# Crystals that contain calcium compared by band gaps

Values for band gaps of 12 crystals that contain calcium come from LDA (VWN) calculations run in FLEUR. All structures had been relaxed with PBE+D3(BJ) before these runs. Mean atomic masses are from the formulas, not from the runs.

```
crystal,structure,band gap (eV),mean atomic mass (u)
Ca2N,R-3m,0.0,31
CaClF,P3m1,4.5,32
CaMgCl4,P2/m,4.6,34
CaMgCd2Cl8,P2/m,3.5,48
CaCdCl4,C2/m,3.5,49
Ca2As,antifluorite,0.0,52
Sr2CaCu2Bi2O8,I4/mmm,0.0,59
CaBr2,rutile,4.2,67
CaBr2,Pnnm,4.3,67
CaCdBr4,C2/m,2.8,79
CaCdBr4,P2/m,2.7,79
CaI2,P6_3mc,3.2,98
```

I see no consistent link between the mean atomic mass and the band gap in these data. Averaged over the 4 crystals that contain chlorine, the band gap is 4.0 eV, against 2.1 eV for the rest.